## Maximum zone-centre phonon frequency without LO shift, minimum optical phonon frequency and phonon-limited resistivity at 300 K for a set of crystals with the cubic Laves structure

Calculations with r2SCAN in the unnamed code were carried out for 14 crystals with the cubic Laves structure, and the resulting maximum zone-centre phonon frequency without LO shift, minimum optical phonon frequency and phonon-limited resistivity at 300 K are tabulated below.

```
crystal  max. phonon at Γ, no LO shift (cm⁻¹)  min. optical phonon at Γ (cm⁻¹)  resistivity from phonons at 300 K (μΩ cm)
V2Mo                                    444.3                            187.2                                         19
TaBe2                                   657.3                            178.4                                         29
ScAl2                                   474.2                            175.3                                         17
ZrMo2                                   323.4                            171.6                                         13
V2W                                     458.1                            151.8                                         16
HfMo2                                   334.1                            142.7                                         12
ZrW2                                    257.1                            141.4                                         11
HfW2                                    266.5                            133.6                                         11
TaNb2                                   351.9                            129.1                                         30
LuAl2                                   431.3                            115.9                                         21
MgCu2                                   307.3                            111.5                                          5
TaZn2                                   338.2                            105.3                                         19
NaAg2                                   213.8                             61.3                                          6
Cu2Au                                   333.6                             57.5                                          7
```

Of the crystals listed, TaNb2 has the highest phonon-limited resistivity at 300 K (30 μΩ cm), while MgCu2 has the lowest phonon-limited resistivity at 300 K (5 μΩ cm). The phonon-limited resistivity at 300 K and the maximum zone-centre phonon frequency without LO shift are seen to rise together in most cases, so that crystals with a higher phonon-limited resistivity at 300 K tend to show a higher maximum zone-centre phonon frequency without LO shift. Exceptions do occur. For TaNb2, a phonon-limited resistivity at 300 K of 30 μΩ cm is found together with a maximum zone-centre phonon frequency without LO shift of 351.9 cm⁻¹, and for ScAl2, a phonon-limited resistivity at 300 K of 17 μΩ cm together with a maximum zone-centre phonon frequency without LO shift of 474.2 cm⁻¹. Thus TaNb2 has the higher phonon-limited resistivity at 300 K, but its maximum zone-centre phonon frequency without LO shift is lower. The table may be divided into the 3 crystals that contain tantalum and the others. The mean phonon-limited resistivity at 300 K is 26 μΩ cm in the first group and 13 μΩ cm in the second.